**Gap between filled and empty levels, distance to the site's neighbours and change in volume per atom for a set of selenium-doped crystals**

The table below lists the gap between filled and empty levels, distance to the site's neighbours and change in volume per atom of 9 selenium-doped crystals. All values were calculated with r2SCAN in the unnamed code.

| crystal | crystal structure | defect | gap between filled and empty levels (eV) | mean distance to neighbours (Å) | change in volume (%) |
|---|---|---|---|---|---|
| MgSiO3 | Pnma | Se-doped, cell of 40 atoms | 4.603 | 2.280 | 6.401 |
| Y2O3 | P-3m1 | Se-doped, cell of 45 atoms | 4.025 | 2.751 | 3.624 |
| NbAlO4 | C2/m | Se-doped, cell of 48 atoms | 2.779 | 2.283 | 3.074 |
| CdCu2SiS4 | Pmn2_1 | Se-doped, cell of 32 atoms | 1.379 | 2.445 | 1.067 |
| CdSiP2 | I-42d | Se-doped, cell of 40 atoms | 1.376 | 2.670 | 0.286 |
| Si | Cmcm | Se-doped, cell of 36 atoms | 0.000 | 2.544 | 0.713 |
| Al4SbAsP2 | Pm | Se-doped, cell of 32 atoms | 0.000 | 2.554 | 0.105 |
| CdAs2 | I4_122 | Se-doped, cell of 24 atoms | 0.000 | 2.689 | 1.148 |
| CsAuBr3 | I4/mmm | Se-doped, cell of 30 atoms | 0.000 | 2.354 | 0.402 |

Of all the crystals listed, Se-doped MgSiO3 has the largest change in volume per atom, at 6.401 %. The smallest value belongs to Se-doped Al4SbAsP2, at 0.105 %. Crystals with a larger gap between filled and empty levels mostly have a larger change in volume per atom as well, though this is a tendency and not a strict rule.

Compare Se-doped CdSiP2 with Se-doped CdAs2. Although Se-doped CdSiP2 has the larger gap between filled and empty levels (1.376 eV versus 0.000 eV), its change in volume per atom of 0.286 % is smaller than the 1.148 % of Se-doped CdAs2. Averaged over the 3 crystals that contain oxygen, the change in volume per atom is 4.366 %. For the remaining crystals the mean is 0.620 %.